The table lists the mean nearest-neighbour distance and band gap of 8 crystals that contain bromine, calculated with PBEsol in GPAW.

```
crystal	structure	mean nearest-neighbour distance (Å)	band gap (eV)
Cs3ZnBr5	I4/mcm	2.9307	3.7
Tl4Br3Cl	Pm-3m	3.2513	1.7
Cu2IBr	P3m1	2.4736	0.6
Cs2YAgBr6	P4/mmm	2.9154	0.2
Zn2AsBr	P3m1	2.4322	0.0
Ba2Hf2P3Br3	P-6m2	2.7901	0.0
BaBiSe2Br	I4mm	3.0176	0.0
SrCaAsBr	P4/mmm	3.0343	0.0
```

Compared crystal by crystal, mean nearest-neighbour distance and band gap follow no recognizable pattern. Similar mean nearest-neighbour distance does not mean similar band gap: Cs3ZnBr5 and Cs2YAgBr6 have mean nearest-neighbour distances of 2.9307 Å and 2.9154 Å, yet band gaps of 3.7 eV and 0.2 eV. As is usual for PBEsol, the calculated band gaps are likely smaller than measured ones.